Listed below are 15 crystals with the zinc-blende structure with their band gaps, as computed with LDA (VWN) in FLEUR MaX-R8.1. The crystal structures were relaxed beforehand with PBEsol, a different method from the one used for these values. The mean atomic mass is not a result of the calculations. It follows from the chemical formula.

```
crystal  band gap (eV)  mean atomic mass (u)
SiC               1.32                    20
AlP               1.46                    29
GaN               1.78                    42
BAs               1.13                    43
SiGe              0.49                    50
InN               0.00                    64
SnC               0.82                    65
NiGe              0.00                    66
InP               0.42                    73
AgSe              0.00                    93
ZnTe              1.10                    96
PtSi              0.00                   112
BiP               0.00                   120
GaBi              0.00                   139
HgTe              0.00                   164
```

SnC and NiGe have nearly the same mean atomic mass (65 u and 66 u) but clearly different values of band gap (0.82 eV and 0.00 eV). The band gap tends to fall as the mean atomic mass rises across the table. ZnTe and InN are one exception. ZnTe has the higher mean atomic mass of the two, 96 u compared with 64 u, while its band gap, 1.10 eV, is larger than that of InN, 0.00 eV.